I ran MS0 calculations in VASP for 14 crystals of three elements, and the table gives the resulting volume per atom and density. I took the mean atomic mass directly from the formula, as it did not come out of the calculations.

| crystal | structure | mean atomic mass (u) | volume per atom (Å³) | density (g/cm³) |
|---|---|---|---|---|
| Ga3AsP2 | Imm2 | 58 | 21.2 | 4.5 |
| V6CoRh | Pm-3 | 58 | 12.8 | 7.6 |
| Hf3TiSe8 | P1 | 101 | 22.8 | 7.4 |
| LaPt2Si2 | I4/mmm | 117 | 17.9 | 10.8 |
| Si4CN3 | Cmmm | 21 | 9.1 | 3.8 |
| HfInAu | half-Heusler | 163 | 21.6 | 12.5 |
| Ta6As5P | P-62m | 124 | 16.8 | 12.3 |
| ZrHfO4 | I4_1/a | 56 | 11.2 | 8.2 |
| Si5Sn2Pb | Cmm2 | 73 | 25.4 | 4.8 |
| HfRu2Si2 | I4/mmm | 87 | 15.2 | 9.5 |
| LaGaO3 | R-3c | 51 | 11.9 | 7.2 |
| LiNbO2 | P6_3/mmc | 33 | 9.5 | 5.8 |
| Al2CoCu | Cmme | 44 | 12.1 | 6.1 |
| CuScO2 | P6_3/mmc | 35 | 13.0 | 4.5 |

Crystals with a larger volume per atom mostly had a higher mean atomic mass as well. Si5Sn2Pb and Ta6As5P did not fit this. The volume per atom of Si5Sn2Pb was larger (25.4 Å³ against 16.8 Å³), but its mean atomic mass was lower, 73 u against 124 u. A close pair in volume per atom was Ga3AsP2 and HfInAu, at 21.2 Å³ and 21.6 Å³. Their mean atomic mass was not close at all: 58 u and 163 u. Averaged over the 4 crystals that contain oxygen, the volume per atom was 11.4 Å³. For the others the mean was 17.5 Å³. In terms of volume per atom, Si5Sn2Pb was at the top with 25.4 Å³ and Si4CN3 at the bottom with 9.1 Å³.